This memo covers 7 crystals that contain niobium. For each one the table gives mean nearest-neighbour distance, density, minimum direct gap and formation energy, as calculated with PBE+D3(BJ) in VASP.

```
crystal     structure  mean nearest-neighbour distance (Å)  density (g/cm³)  minimum direct gap (eV)  formation energy (eV/atom)
NbCl4            C2/m                                2.376             3.20                    1.025                       −1.39
NbAsO4         Pmn2_1                                1.853             4.32                    2.645                       −1.94
Nb2O5            Pmmn                                1.862             4.48                    2.954                       −2.67
NbBiBr8          C2/m                                2.604             4.86                    0.415                       −0.96
KNbSb2O6         P4mm                                2.087             4.95                    1.188                       −1.74
NbSe2Br2         C2/m                                2.544             5.44                    0.695                       −0.87
Nb2PbAs2O9     I4/mmm                                2.028             6.52                    1.278                       −1.81
```

Of all the crystals listed, NbBiBr8 has the largest mean nearest-neighbour distance (2.604 Å) and NbAsO4 the smallest (1.853 Å). Sorting by mean nearest-neighbour distance mostly sorts by minimum direct gap in reverse: crystals with a larger mean nearest-neighbour distance generally show a smaller minimum direct gap. The trend breaks for Nb2O5 and NbAsO4. With 1.862 Å against 1.853 Å, the mean nearest-neighbour distance of Nb2O5 is larger, while its minimum direct gap of 2.954 eV is larger than the 2.645 eV of NbAsO4.